For 9 crystals that contain platinum, the table reports mean nearest-neighbour distance, density and density of states near the Fermi level as obtained from calculations with PBEsol. These calculations were carried out in VASP 6.6.1.

| crystal | mean nearest-neighbour distance (Å) | density (g/cm³) | DOS within 0.2 eV of the Fermi level (states/eV per atom) |
|---|---|---|---|
| Cr3PtN (Pm-3m) | 2.054 | 11.11 | 1.4 |
| Cu3Pt2 (P-3m1) | 2.461 | 13.04 | 0.9 |
| Al4CoPt3 (R3) | 2.488 | 11.28 | 0.6 |
| FeNi4Pd2Pt (P4mm) | 2.504 | 11.83 | 1.3 |
| Al5CoPt (Cm) | 2.529 | 6.48 | 0.4 |
| Al3CoPt4 (P3m1) | 2.533 | 13.45 | 0.7 |
| Al2Cd3Pt3 (Pmm2) | 2.764 | 12.37 | 0.3 |
| PtRhW6 (P4/mmm) | 2.779 | 19.01 | 0.9 |
| PtPb (P6/mmm) | 2.875 | 14.52 | 0.7 |

At 19.01 g/cm³, the density of PtRhW6 is the highest in the set. At 6.48 g/cm³, that of Al5CoPt is the lowest. Crystals with a larger mean nearest-neighbour distance tend to have a higher density. The trend does not hold for Al5CoPt relative to Cu3Pt2. The mean nearest-neighbour distance is larger for Al5CoPt (2.529 Å) than for Cu3Pt2 (2.461 Å). The density of Al5CoPt (6.48 g/cm³) is nonetheless lower than that of Cu3Pt2 (13.04 g/cm³). A mean density of 10.40 g/cm³ is found for the 3 crystals that contain cobalt. The other crystals give a mean of 13.65 g/cm³.